# Computed change in volume per atom and distance to the site's neighbours for cadmium-doped crystals

I calculated the change in volume per atom and distance to the site's neighbours of 10 cadmium-doped crystals with rev-vdW-DF2, running VASP, and set out the values in the table below.

```
crystal      crystal structure                      defect  change in volume (%)  mean distance to neighbours (Å)
Sb2Te3                    R-3m  Cd-doped, cell of 35 atoms                  -1.4                           3.0749
GeSb2Se4                   R3m  Cd-doped, cell of 28 atoms                  -1.3                           2.8752
BiSb3Se6                   R3m  Cd-doped, cell of 30 atoms                  -1.3                           2.8900
GeSb2Te2Se2                R3m  Cd-doped, cell of 28 atoms                  -1.2                           2.8736
InSiTe3                  P-31m  Cd-doped, cell of 30 atoms                  -0.8                           3.0468
AuGe2SbTe5                P3m1  Cd-doped, cell of 36 atoms                  -0.6                           3.0654
Al2TeSe                   P3m1  Cd-doped, cell of 32 atoms                  -0.4                           2.6685
PtSe2                CdI2 type  Cd-doped, cell of 27 atoms                   1.3                           2.7479
ScAlSe3                   P3m1  Cd-doped, cell of 35 atoms                   1.4                           2.6377
MnPS3                     C2/m  Cd-doped, cell of 30 atoms                   2.0                           2.7078
```

There is a tendency, though not a strict one, for the change in volume per atom to decrease as the distance to the site's neighbours increases. A counterexample: Cd-doped AuGe2SbTe5 (distance to the site's neighbours 3.0654 Å, change in volume per atom -0.6 %) and Cd-doped GeSb2Se4 (distance to the site's neighbours 2.8752 Å, change in volume per atom -1.3 %). The distance to the site's neighbours of Cd-doped AuGe2SbTe5 is larger, yet its change in volume per atom is larger. Of the crystals in the table, Cd-doped MnPS3 has the largest change in volume per atom, 2.0 %, and Cd-doped Sb2Te3 the smallest, -1.4 %. The mean change in volume per atom is -1.2 % for the 5 crystals that contain antimony and 0.7 % for all the others.